## Band gaps of crystals of space group R3m

Below are band gaps of 10 crystals of space group R3m. None of the values is measured. They were computed in VASP with r2SCAN+rVV10. Before these calculations, each structure was relaxed with PBE+D3(BJ). The mean atomic mass is not a calculated result. It follows from the formula.

| crystal | band gap (eV) | mean atomic mass (u) |
|---|---|---|
| SnPbBi2 | 0.00 | 186.0 |
| Bi2TeSeS | 0.34 | 131.3 |
| Bi2TeSeO | 0.89 | 128.1 |
| ZnSnTe2 | 0.25 | 109.8 |
| NbTeSe | 0.00 | 99.8 |
| W2SeS3 | 0.94 | 90.5 |
| GePbP2 | 0.27 | 85.4 |
| ScGaTeSe2 | 0.32 | 80.0 |
| TaVMo2O11 | 1.55 | 40.0 |
| VS2 | 0.00 | 38.4 |

The band gap and the mean atomic mass show no clear relation in this table.